For 16 crystals that contain lithium the calculated formation energy and band gap are given below. The calculations used PBEsol and were run in VASP. The mean atomic mass is fixed by the formula and is not an output of the calculations.

```
crystal          structure  mean atomic mass (u)  formation energy (eV/atom)  band gap (eV)
LiNbAlP3              Ama2                 36.62                       -0.33          0.000
LiInC12             P6/mmm                 18.99                        0.06          0.000
LiCuAgSe2             C2/m                 67.26                       -0.21          0.000
Cs4LiFeBr8          P4/mmm                 88.12                       -1.40          0.000
LiHgN         half-Heusler                 73.85                        0.27          0.000
LiZnAs        half-Heusler                 49.08                       -0.50          0.675
LiAgB2Te4              I-4                 80.85                        0.01          1.341
LiLu4CuAg2S8            Cm                 77.66                       -1.49          1.758
LiTeH               Pmc2_1                 45.18                       -0.39          1.860
Li2PtF6           P4_2/mnm                 35.88                       -2.15          2.433
K2Li2TeS              Imma                 41.96                       -1.14          2.599
LiBrO3                 R3m                 26.97                       -0.67          3.563
Li5Br4F             I4/mmm                 37.33                       -1.77          3.741
Cs3LiF4              Pm-3m                 60.21                       -2.48          4.267
Na3LiB4O8               P1                 15.45                       -2.31          4.396
Li2O          antifluorite                  9.96                       -1.89          4.857
```

The 3 crystals that contain oxygen have a mean band gap of 4.272 eV, the others one of 1.436 eV. On the whole, the band gap falls as the formation energy rises: where the formation energy is higher, the band gap is mostly smaller. LiAgB2Te4 and Cs4LiFeBr8 go against this tendency. LiAgB2Te4 has the higher formation energy (0.01 eV/atom against -1.40 eV/atom), yet its band gap is larger (1.341 eV against 0.000 eV). Whether all of these crystals can be made is not something these calculations can tell. Some exist only on paper.